Listed below are the minimum direct gap, electron affinity and ionisation energy of 12 films that contain selenium. All values are calculated, with PBE as the method and GPAW as the program. Prior to these calculations, the crystal structures had been relaxed with r2SCAN.

| crystal | crystal structure | film | minimum direct gap (eV) | electron affinity (eV) | ionisation energy (eV) |
|---|---|---|---|---|---|
| SnSe(001) | rock salt | 9.0 Å | 0.321 | 3.66 | 3.966 |
| SnSeS(110) | Imma | 10.6 Å | 0.621 | 5.18 | 5.798 |
| SnPbTeSe(100) | P4/nmm | 8.8 Å | 0.750 | 3.78 | 4.383 |
| TlSe(101) | I4/mcm | 8.1 Å | 1.132 | 3.92 | 4.848 |
| GeSnSeS(11-20) | R3m | 8.0 Å | 1.183 | 3.67 | 4.593 |
| Pb2SeS(11-20) | R-3m | 8.6 Å | 1.298 | 3.20 | 4.402 |
| MgHgTeSe(11-20) | R3m | 8.9 Å | 1.477 | 3.97 | 5.451 |
| MgCd2Te2Se(010) | Cm | 9.0 Å | 1.798 | 3.84 | 5.634 |
| ZnCdSe2(11-20) | P3m1 | 6.2 Å | 1.975 | 3.86 | 5.831 |
| MgCdSeS(11-20) | P3m1 | 8.3 Å | 2.347 | 3.97 | 6.313 |
| MgSe(001) | rock salt | 5.4 Å | 2.558 | 3.33 | 5.714 |
| Zn2BeSeS2(010) | Imm2 | 16.7 Å | 2.645 | 3.19 | 5.830 |

Crystals with a higher ionisation energy tend to have a larger minimum direct gap as well, although the relation is not strict. One departure from the trend concerns SnSeS(110) and Pb2SeS(11-20). With an ionisation energy of 5.798 eV, SnSeS(110) lies above Pb2SeS(11-20) at 4.402 eV, but its minimum direct gap, 0.621 eV, is smaller than that of Pb2SeS(11-20), 1.298 eV. Likewise, ZnCdSe2(11-20) has a higher ionisation energy than MgSe(001) (5.831 eV and 5.714 eV, respectively), while the minimum direct gap of ZnCdSe2(11-20), 1.975 eV, is smaller than the value of 2.558 eV found for MgSe(001). At the upper end of the range, MgCdSeS(11-20) reaches an ionisation energy of 6.313 eV. At the lower end stands SnSe(001), with 3.966 eV.